# Calculated density of states near the Fermi level and maximum atomic spin moment for crystals of three elements

Below are the density of states near the Fermi level and maximum atomic spin moment of 8 crystals of three elements. We calculated them with r2SCAN, using GPAW 26.7.0. Structural relaxation was done first, with PBEsol, not with the method used for the values here. The mean atomic mass is not a calculated result. It follows directly from the formula.

```
crystal                DOS within 0.2 eV of the Fermi level (states/eV per atom)  max. spin moment of an atom (μB)  mean atomic mass (u)
MnAlCo2 (Heusler)                                                          0.517                               2.8                 49.95
MnCuAs (Pmm2)                                                              0.413                               3.6                 64.47
FeCo2Pt (Pmm2)                                                             0.736                               3.0                 92.20
MnNi2Sn (Heusler)                                                          0.506                               3.7                 72.76
CoNiB (Ima2)                                                               0.702                               1.3                 42.81
FeCoB (Ima2)                                                               0.481                               2.5                 41.86
MnIrSb (half-Heusler)                                                      0.488                               3.6                122.97
CoNi2Cu (P2/m)                                                             0.890                               1.9                 59.97
```

On the whole, a crystal with a larger maximum atomic spin moment also has a higher mean atomic mass. This is a tendency, not a law. Compare MnCuAs and FeCo2Pt. MnCuAs has the larger maximum atomic spin moment, 3.6 μB against 3.0 μB. But its mean atomic mass, 64.47 u, is lower than the 92.20 u of FeCo2Pt.

The maximum atomic spin moment ranges from 1.3 μB for CoNiB to 3.7 μB for MnNi2Sn. Split the table in two. The 5 crystals that contain cobalt have a mean maximum atomic spin moment of 2.3 μB. The others have a mean of 3.6 μB.